# Volume per atom, lattice parameter c and lattice parameter b of crystals of space group Pmmm from calculation

In what follows, 6 crystals of space group Pmmm are compared by their volume per atom, lattice parameter c and lattice parameter b, all calculated with revPBE in Quantum ESPRESSO 7.5.

\begin{tabular}{lrrr}
\hline
crystal & volume per atom (Å³) & c (Å) & b (Å) \\
\hline
VAlB4 & 8.11 & 5.19 & 3.1414 \\
TaAlB4 & 8.88 & 5.27 & 3.3312 \\
NbAlB4 & 8.90 & 5.28 & 3.3193 \\
TiCu2Mo & 14.19 & 5.29 & 3.9524 \\
TiNbCu2 & 14.92 & 5.47 & 3.9245 \\
TiTaCu2 & 14.93 & 5.50 & 3.8858 \\
\hline
\end{tabular}

With 14.93 Å³, TiTaCu2 has the largest volume per atom in the table, and VAlB4 has the smallest, at 8.11 Å³. The order by lattice parameter c and the order by volume per atom coincide for every crystal in the table.